The density of states near the Fermi level and Fermi velocity of crystals of space group P-3m1

Using GPAW with PBE, the density of states near the Fermi level and Fermi velocity were calculated for 9 crystals of space group P-3m1, and the table below gives the values. Before these calculations, all structures were relaxed with PBEsol. Unlike the other columns, the mean atomic mass is not calculated but follows directly from the formula.

```
crystal  DOS within 0.2 eV of the Fermi level (states/eV per atom)  mean Fermi velocity (×10⁵ m/s)  mean atomic mass (u)
NbMoN2                                                        0.39                           6.005                  54.2
ZrWN2                                                         0.28                           3.938                  75.8
NiCuSn2                                                       0.39                           8.684                  89.9
HfTaN2                                                        0.41                           4.899                  96.9
MnPdTe2                                                       0.51                           5.444                 104.1
InPdSn2                                                       0.41                           7.332                 114.7
CdAuSn2                                                       0.34                           8.880                 136.7
PdPtTe2                                                       0.52                           5.736                 139.2
PtSb2                                                         0.55                           9.173                 146.2
```

With 0.55 states/eV per atom, PtSb2 shows the highest density of states near the Fermi level of the set, whereas ZrWN2, at 0.28 states/eV per atom, shows the lowest density of states near the Fermi level. In most cases, a crystal with a higher density of states near the Fermi level also has a higher mean atomic mass. Compared with CdAuSn2, HfTaN2 has the higher density of states near the Fermi level (0.41 states/eV per atom against 0.34 states/eV per atom). Even so, its mean atomic mass is lower: 96.9 u against 136.7 u. Averaged over the 3 crystals that contain nitrogen, the density of states near the Fermi level is 0.36 states/eV per atom. For the remaining crystals the mean is 0.45 states/eV per atom.